Calculated density, maximum atomic spin moment and mean nearest-neighbour distance for 16 crystals that contain nickel. Method PBEsol, program unnamed. The mean atomic mass needs no calculation and is given from the formula.

```
crystal,density (g/cm³),max. spin moment of an atom (μB),mean atomic mass (u),mean nearest-neighbour distance (Å)
CrNi3 (R-3m),8.986,0.34,57.02,2.45
Fe2NiRu (P4/mmm),9.756,2.24,67.86,2.44
NiCu2Ru (I4/mmm),10.112,0.90,71.71,2.54
TiNi4GeO8 (F-43m),5.752,1.51,34.52,1.88
DyNiSb (half-Heusler),9.260,4.80,114.32,2.71
Fe2Ni5 (R-3m),9.066,2.36,57.88,2.45
Fe3Ni8Au (Pmmm),10.282,2.91,69.50,2.46
Mn2ZnNi3 (P4/mmm),8.324,3.35,58.56,2.47
Fe2CoNi2 (I4/mmm),8.971,2.43,57.60,2.47
MnFe2Ni5Pd4 (Pmmm),9.979,3.63,73.81,2.54
FeNi (C2),8.787,2.57,57.27,2.45
MnFe2Co3Ni6 (Pmm2),9.049,2.81,57.97,2.45
MnAlNiAu (Pmmm),10.501,3.10,84.40,2.66
Mn4Ni7Pt5 (Cmm2),13.428,3.25,100.38,2.54
Lu2NiO4 (I4/mmm),10.003,1.14,67.52,1.99
TiNi4SnO8 (F-43m),5.977,1.51,37.81,1.95
```

- Range of mean nearest-neighbour distance: from 1.88 Å for TiNi4GeO8 to 2.71 Å for DyNiSb.
- Crystals with a larger mean nearest-neighbour distance mostly have a higher mean atomic mass as well.
- Fe2CoNi2 and Fe2NiRu go against the trend. Mean nearest-neighbour distance: 2.47 Å and 2.44 Å. Mean atomic mass: 57.60 u and 67.86 u, so the mean atomic mass of Fe2CoNi2 is lower.